# Band gap and mean nearest-neighbour distance for crystals that contain molybdenum: calculated values

Here we have 11 crystals that contain molybdenum. Their band gap and mean nearest-neighbour distance were computed with r2SCAN+rVV10, using the unnamed plane-wave code.

| crystal | structure | band gap (eV) | mean nearest-neighbour distance (Å) |
|---|---|---|---|
| CrW2MoO12 | Cm | 1.503 | 1.73 |
| Rb3Mo2Cl9 | P6_3/mmc | 1.415 | 2.63 |
| WMoSe4 | P-6m2 | 1.026 | 2.53 |
| WMo3Te8 | P-6m2 | 0.884 | 2.72 |
| W2Mo2Te5Se2S | Cm | 0.812 | 2.58 |
| Mo2Te3S | Cm | 0.735 | 2.56 |
| Mo2Si3C5 | Imm2 | 0.000 | 1.92 |
| ReMo3O12 | Pm | 0.000 | 1.78 |
| ZrMo3N4 | P-3m1 | 0.000 | 2.18 |
| Ti3Ni2Mo | P4/mmm | 0.000 | 2.61 |
| TaWMo | I4mm | 0.000 | 2.74 |

Knowing the band gap of a crystal here tells you little about its mean nearest-neighbour distance.